I ran PBE calculations in CP2K 2026.2 for 10 crystals that contain magnesium, and the table collects the resulting effective electron mass and effective hole mass. The geometries were relaxed beforehand, using PBEsol. The mean atomic mass in the table follows from the formula alone, not from any calculation.

| crystal | electron mass (mₑ) | hole mass (mₑ) | mean atomic mass (u) |
|---|---|---|---|
| MgSc2O4 (spinel) | 0.902 | 1.15 | 25.46 |
| Mg4Ga2O7 (P6_3/mmc) | 0.286 | 2.58 | 26.82 |
| MgZnSn2Se4 (Pm) | 0.285 | 0.50 | 80.37 |
| Mg3Zn5O8 (P3m1) | 0.229 | 0.91 | 32.99 |
| Mg2GeSnN4 (Pc) | 0.211 | 0.53 | 37.00 |
| MgZn3O4 (Pm) | 0.206 | 0.62 | 35.56 |
| MgZn7S8 (Pm) | 0.187 | 0.46 | 46.15 |
| MgZn7O8 (Pm) | 0.178 | 0.55 | 38.12 |
| MgZn7Se8 (Pm) | 0.109 | 0.29 | 69.61 |
| MgZn7Te8 (Pm) | 0.099 | 0.24 | 93.92 |

The effective hole mass and the mean atomic mass largely move against each other: the larger the one, the lower the other, as a rule. Mg4Ga2O7 and MgSc2O4 break the pattern. With 2.58 mₑ, Mg4Ga2O7 has the larger effective hole mass (against 1.15 mₑ for MgSc2O4), while its mean atomic mass of 26.82 u is higher than the 25.46 u of MgSc2O4. Consider MgZn7O8 0.55 mₑ, MgZn7S8 0.46 mₑ, MgZn7Se8 0.29 mₑ, MgZn7Te8 0.24 mₑ. Each step swaps one element for the next one down its group, and each step brings a fall in effective hole mass. Mg4Ga2O7 has the largest effective hole mass here (2.58 mₑ), while MgZn7Te8 sits at the other end with 0.24 mₑ. If I separate the 7 crystals that contain zinc from the others, their mean effective hole mass comes to 0.51 mₑ, compared with 1.42 mₑ.